## A comparison of formation energy, density and volume per atom across crystals that contain iron

The formation energy, density and volume per atom shown below were computed for 13 crystals that contain iron using MACE-MPA-0 in MACE 0.3.16. The mean atomic mass is not a result of the calculations but follows directly from the chemical formula.

```json
[
  {"crystal": "FeAsS", "structure": "P2_1/c", "formation energy (eV/atom)": -0.457, "mean atomic mass (u)": 54.28, "density (g/cm³)": 6.260, "volume per atom (Å³)": 14.398},
  {"crystal": "FeAuSe2", "structure": "R3m", "formation energy (eV/atom)": 0.008, "mean atomic mass (u)": 102.69, "density (g/cm³)": 7.123, "volume per atom (Å³)": 23.938},
  {"crystal": "Fe8CN", "structure": "Fm-3m", "formation energy (eV/atom)": 0.021, "mean atomic mass (u)": 47.28, "density (g/cm³)": 7.316, "volume per atom (Å³)": 10.730},
  {"crystal": "FeCoB2", "structure": "Pmc2_1", "formation energy (eV/atom)": -0.372, "mean atomic mass (u)": 34.10, "density (g/cm³)": 7.321, "volume per atom (Å³)": 7.735},
  {"crystal": "TiFe2SnH2", "structure": "Amm2", "formation energy (eV/atom)": 0.029, "mean atomic mass (u)": 46.71, "density (g/cm³)": 7.389, "volume per atom (Å³)": 10.498},
  {"crystal": "FeSbAs", "structure": "Pmn2_1", "formation energy (eV/atom)": -0.121, "mean atomic mass (u)": 84.18, "density (g/cm³)": 7.999, "volume per atom (Å³)": 17.475},
  {"crystal": "GaFe3", "structure": "Fm-3m", "formation energy (eV/atom)": -0.113, "mean atomic mass (u)": 59.31, "density (g/cm³)": 8.004, "volume per atom (Å³)": 12.305},
  {"crystal": "Fe3Ni", "structure": "R-3m", "formation energy (eV/atom)": 0.023, "mean atomic mass (u)": 56.56, "density (g/cm³)": 8.019, "volume per atom (Å³)": 11.711},
  {"crystal": "MnFe3", "structure": "P4/mmm", "formation energy (eV/atom)": 0.058, "mean atomic mass (u)": 55.62, "density (g/cm³)": 8.100, "volume per atom (Å³)": 11.402},
  {"crystal": "FeCu3", "structure": "Fm-3m", "formation energy (eV/atom)": 0.189, "mean atomic mass (u)": 61.62, "density (g/cm³)": 8.429, "volume per atom (Å³)": 12.139},
  {"crystal": "HfFeCu6Sb4", "structure": "I4mm", "formation energy (eV/atom)": 0.061, "mean atomic mass (u)": 91.89, "density (g/cm³)": 8.668, "volume per atom (Å³)": 17.603},
  {"crystal": "Fe2NiPt", "structure": "C2/m", "formation energy (eV/atom)": -0.074, "mean atomic mass (u)": 91.37, "density (g/cm³)": 11.781, "volume per atom (Å³)": 12.878},
  {"crystal": "FeNi2Pt3", "structure": "Pmmm", "formation energy (eV/atom)": -0.152, "mean atomic mass (u)": 126.41, "density (g/cm³)": 15.414, "volume per atom (Å³)": 13.619}
]
```

A larger volume per atom generally goes along with a higher mean atomic mass in this set. Among the departures from this tendency is FeAsS. Its volume per atom of 14.398 Å³ exceeds the 12.139 Å³ of FeCu3, whereas its mean atomic mass (54.28 u) is lower than the 61.62 u found for FeCu3. Another exception is found in FeSbAs and FeNi2Pt3. Here FeSbAs has the larger volume per atom, 17.475 Å³ against 13.619 Å³ for FeNi2Pt3, while its mean atomic mass of 84.18 u is lower than that of FeNi2Pt3, which is 126.41 u. The largest volume per atom in the table belongs to FeAuSe2 (23.938 Å³), and the smallest to FeCoB2 (7.735 Å³).